This table covers 8 crystals of space group Cmc2_1. For each, the volume per atom, formation energy and lattice parameter c were computed with PET-OMAD-S+D3(BJ). UPET was used.

```
crystal  volume per atom (Å³)  formation energy (eV/atom)   c (Å)
Zn3Se2S                  20.6                      -0.687  6.3601
ScIn2N3                  14.7                      -0.653  5.5512
GaIn2N3                  13.7                      -0.266  5.4837
AlIn2N3                  13.3                      -0.562  5.4186
Ga2InN3                  12.4                      -0.471  5.3072
Al2InN3                  11.7                      -1.003  5.1217
In2BN3                   11.1                      -0.331  4.9760
Al2GaN3                  10.6                      -1.260  5.0255
```

The formation energy ranges from -1.260 eV/atom for Al2GaN3 to -0.266 eV/atom for GaIn2N3. A clear link between formation energy and volume per atom is not seen here. If only the 3 crystals that contain aluminium are taken, the mean formation energy is -0.942 eV/atom. For the others, the mean is -0.482 eV/atom.